For 14 sulfur-doped crystals, the distance to the site's neighbours and substitution energy were computed with PBE, using Quantum ESPRESSO. The results are given in the table.

```
crystal     crystal structure                     defect  mean distance to neighbours (Å)  substitution energy (eV)
Ti4C3N                   R-3m  S-doped, cell of 32 atoms                            2.336                      2.06
Ba2LaCu3O7               Pmmm  S-doped, cell of 26 atoms                            2.163                      2.55
Zr4C3N                   R-3m  S-doped, cell of 32 atoms                            2.510                      1.36
Sc3AlN4                 Pm-3m  S-doped, cell of 32 atoms                            2.378                      2.06
Zn4TeSe3                P-43m  S-doped, cell of 32 atoms                            2.381                     -0.80
Sc2InN3                 P-3m1  S-doped, cell of 24 atoms                            2.481                      1.39
ZrO2                   P2_1/c  S-doped, cell of 24 atoms                            2.584                      4.43
Hf3TiC2N2                P4mm  S-doped, cell of 32 atoms                            2.476                      1.12
WMoN2                    P3m1  S-doped, cell of 32 atoms                            2.321                      2.18
MoN                    P6_3mc  S-doped, cell of 32 atoms                            2.369                      1.64
NbN                 NiAs type  S-doped, cell of 36 atoms                            2.356                      3.08
Sc3InN4                  Fmmm  S-doped, cell of 32 atoms                            2.472                      1.22
Ca3PbF8                  Cmmm  S-doped, cell of 24 atoms                            2.910                      6.14
Mo4BP2C                 P-3m1  S-doped, cell of 32 atoms                            2.636                      0.21
```

Of all the crystals listed, S-doped Ca3PbF8 has the highest substitution energy, at 6.14 eV. The lowest value belongs to S-doped Zn4TeSe3, at -0.80 eV. The distance to the site's neighbours and the substitution energy do not appear to be related in any clear way for these crystals. Compare S-doped Sc3AlN4 and S-doped Zn4TeSe3. Their distances to the site's neighbours are almost equal, 2.378 Å and 2.381 Å, while the substitution energy is 2.06 eV for S-doped Sc3AlN4 and -0.80 eV for S-doped Zn4TeSe3.